What follows are calculated transverse speed of sound, shear modulus, effective electron mass and Poisson's ratio for 13 crystals that contain arsenic. I did the calculations in the unnamed plane-wave code at the r2SCAN level.

| crystal | structure | transverse speed of sound (km/s) | shear modulus (GPa) | electron mass (mₑ) | Poisson's ratio |
|---|---|---|---|---|---|
| In2AsP | P-4m2 | 2.48 | 32 | 0.04 | 0.286 |
| AlTlAsP | Pmm2 | 2.47 | 34 | 0.05 | 0.277 |
| ZnSnAsP | Cc | 2.80 | 40 | 0.06 | 0.256 |
| Ga4SbAsP2 | Pm | 3.11 | 47 | 0.08 | 0.233 |
| ZnSiSbAs | I2_12_12_1 | 2.85 | 40 | 0.09 | 0.244 |
| Al2Ga2SbAs2P | P2 | 3.17 | 44 | 0.14 | 0.244 |
| RbPb2AsBr2 | P-6m2 | 1.48 | 13 | 0.18 | 0.304 |
| Al5Ga3Sb4As4 | Cm | 2.80 | 35 | 0.20 | 0.250 |
| Cs3Rb2Ca2As3 | Imm2 | 1.75 | 12 | 0.24 | 0.258 |
| Al5Ga3As4P4 | Cm | 3.59 | 46 | 0.24 | 0.240 |
| Al3As2P | P3m1 | 3.79 | 47 | 0.32 | 0.255 |
| Al3SbAs2 | P3m1 | 3.19 | 40 | 0.33 | 0.253 |
| FeAsI | Pmn2_1 | 2.95 | 63 | 1.72 | 0.193 |

- FeAsI comes out on top in shear modulus at 63 GPa, while Cs3Rb2Ca2As3 sits at the bottom with 12 GPa.
- There is a loose tendency for crystals with a higher transverse speed of sound to have a higher shear modulus too.
- I'd point out Al5Ga3As4P4 and FeAsI as a counterexample. Al5Ga3As4P4 has a transverse speed of sound of 3.59 km/s and FeAsI one of 2.95 km/s, while their shear moduli are 46 GPa and 63 GPa, so the shear modulus of Al5Ga3As4P4 is lower.